**Crystals of space group Cmmm compared by formation energy, density and volume per atom**

This table holds formation energy, density and volume per atom for 12 crystals of space group Cmmm. The values come from PBEsol calculations in VASP. The mean atomic mass is not a calculated result but follows from the formula.

```
crystal    formation energy (eV/atom)  mean atomic mass (u)  density (g/cm³)  volume per atom (Å³)
PtRuS4                         -0.212                 70.73              6.7                 17.50
TiTaMo4                        -0.176                102.10             10.8                 15.67
ZrTi2VSi4                      -0.548                 43.78              4.9                 14.72
MnCo2Pd5                        0.010                 88.11             10.8                 13.52
Co2NiSi6                       -0.570                 38.34              5.1                 12.59
Ti8CN3                         -1.299                 36.41              4.9                 12.23
YSc7N8                         -2.039                 32.23              4.6                 11.59
Fe2Ni9Pd                       -0.040                 62.20              9.5                 10.92
MoSO4                          -1.048                 32.00              5.1                 10.51
TiGe2SnO8                      -2.084                 36.65              5.9                 10.36
SnSiO4                         -2.168                 35.13              5.9                  9.95
VAlO4                          -2.609                 23.65              4.2                  9.29
```

PtRuS4 has the largest volume per atom in the table (17.50 Å³), and VAlO4 has the smallest (9.29 Å³). Crystals with a larger volume per atom mostly have a higher mean atomic mass. YSc7N8 runs against this: its volume per atom is larger than that of TiGe2SnO8 (11.59 Å³ against 10.36 Å³), but its mean atomic mass is lower (32.23 u against 36.65 u). Likewise, Co2NiSi6 has a larger volume per atom than Fe2Ni9Pd (12.59 Å³ against 10.92 Å³), while its mean atomic mass is lower: 38.34 u against 62.20 u.